In the table that follows, each of 10 films that contain germanium is listed with its work function and density of states near the Fermi level, as calculated in CP2K 2026.2 with LDA. The calculations were done on structures relaxed beforehand with a separate method, PBE.

```
crystal           crystal structure    film  work function (eV)  DOS within 0.2 eV of the Fermi level (states/eV per atom)
CoNiSi3Ge(11-20)                R3m   5.8 Å               4.921                                                       0.65
Si3Ge5C2(010)                    Cm   5.5 Å               4.632                                                       0.35
Si3Ge3Sn2C2(010)                 Cm   7.5 Å               4.585                                                       0.16
TiCo6Ge6(10-11)              P6/mmm   3.8 Å               4.579                                                       1.14
MnNiGe(11-20)              P6_3/mmc   8.2 Å               4.574                                                       0.80
CoNiGe2(010)                 Pmc2_1   6.0 Å               4.449                                                       0.49
SiGe2Pb(010)                     Cm   6.3 Å               4.353                                                       0.33
Zr2Si3Ge(100)                    C2   9.0 Å               4.275                                                       0.48
TiSiGe(001)                    C2/c  10.9 Å               4.083                                                       0.69
TiNiGe2(010)                 Pmn2_1  11.8 Å               4.006                                                       0.59
```

Sorting the crystals by density of states near the Fermi level leaves the work function scattered, so within this table the two are not clearly related. Of all the crystals in the table, CoNiSi3Ge(11-20) has the largest work function, 4.921 eV, and TiNiGe2(010) the smallest, 4.006 eV. If we split the table, the 3 crystals that contain titanium come to a mean work function of 4.223 eV, and the remaining ones to 4.541 eV.